Calculated elastic constant C13 and Young's modulus of crystals that contain aluminium

For 13 crystals that contain aluminium, the elastic constant C13 and Young's modulus were calculated with SevenNet-0, using SevenNet 0.13.0, and are summarised in the table.

| crystal | structure | C13 (GPa) | Young's modulus (GPa) |
|---|---|---|---|
| Sc2AlN3 | P-3m1 | 148.6 | 277 |
| Sc2Al2SnC2 | R3m | 42.8 | 60 |
| Al3GaSb2As2 | P3m1 | 35.1 | 56 |
| GdMn2AlAs | I4mm | 65.5 | 67 |
| AlInS3 | P6_3/mmc | 54.6 | 60 |
| AlB2AsP2 | I-4m2 | 87.9 | 112 |
| Al2GaSb2As | P3m1 | 34.0 | 52 |
| Al5CoNi4 | P4/mmm | 158.7 | 124 |
| Al2In2Sb2PN | P3m1 | 36.1 | 29 |
| ZnCrAlFe | P4mm | 109.7 | 100 |
| YScAlInO6 | R3 | 63.9 | 157 |
| Zr2NbMn8Al | P3m1 | 145.3 | 82 |
| Al3P2N | P3m1 | 76.6 | 99 |

The Young's modulus and the elastic constant C13 tend to rise together, with a higher Young's modulus usually accompanied by a higher elastic constant C13. An exception is seen for YScAlInO6 and Zr2NbMn8Al: YScAlInO6 has the higher Young's modulus of the two (157 GPa against 82 GPa), yet its elastic constant C13 is lower (63.9 GPa against 145.3 GPa). The highest elastic constant C13 in the table is found for Al5CoNi4 (158.7 GPa), the lowest for Al2GaSb2As (34.0 GPa).